### Zirconium-doped crystals: density of states near the Fermi level and substitution energy

The table holds calculated density of states near the Fermi level and substitution energy. It covers 12 zirconium-doped crystals. The method is PBEsol, and the program is Quantum ESPRESSO 7.5.

<table>
<tr><th>crystal</th><th>crystal structure</th><th>defect</th><th>DOS within 0.4 eV of the Fermi level (states/eV per atom)</th><th>substitution energy (eV)</th></tr>
<tr><td>YSc2N3</td><td>P-3m1</td><td>Zr-doped, cell of 24 atoms</td><td>0.1</td><td>-0.517</td></tr>
<tr><td>CaHfAs2</td><td>R-3m</td><td>Zr-doped, −0.5% biaxial strain in the (0001) plane, cell of 28 atoms</td><td>0.2</td><td>-0.168</td></tr>
<tr><td>TiTa3C4</td><td>P4/mmm</td><td>Zr-doped, cell of 32 atoms</td><td>0.3</td><td>0.275</td></tr>
<tr><td>HfTi2CN2</td><td>P-3m1</td><td>Zr-doped, cell of 24 atoms</td><td>0.3</td><td>0.279</td></tr>
<tr><td>Hf3TiN4</td><td>Pm-3m</td><td>Zr-doped, cell of 32 atoms</td><td>0.3</td><td>-0.202</td></tr>
<tr><td>NbC</td><td>rock salt</td><td>Zr-doped, cell of 32 atoms</td><td>0.4</td><td>-0.530</td></tr>
<tr><td>TiVSi4</td><td>Amm2</td><td>Zr-doped, cell of 36 atoms</td><td>0.5</td><td>0.144</td></tr>
<tr><td>TiTaSi2</td><td>Immm</td><td>Zr-doped, cell of 32 atoms</td><td>0.5</td><td>0.245</td></tr>
<tr><td>TaVC</td><td>P-3m1</td><td>Zr-doped, cell of 24 atoms</td><td>0.5</td><td>0.373</td></tr>
<tr><td>TiPd2</td><td>I4/mmm</td><td>Zr-doped, cell of 27 atoms</td><td>0.6</td><td>-0.238</td></tr>
<tr><td>Nb3Ir</td><td>Pm-3n</td><td>Zr-doped, cell of 32 atoms</td><td>0.7</td><td>-0.026</td></tr>
<tr><td>TaNbRu2</td><td>P4/mmm</td><td>Zr-doped, cell of 32 atoms</td><td>0.9</td><td>-0.238</td></tr>
</table>

The densities of states near the Fermi level and the substitution energies in this table are not clearly related. The density of states near the Fermi level ranges from 0.1 states/eV per atom for Zr-doped YSc2N3 to 0.9 states/eV per atom for Zr-doped TaNbRu2. The mean density of states near the Fermi level is 0.7 states/eV per atom for the 3 crystals that contain niobium. For the remaining crystals it is 0.4 states/eV per atom.

The defects carry no charge. Atoms added or removed are taken from or given to the pure elements.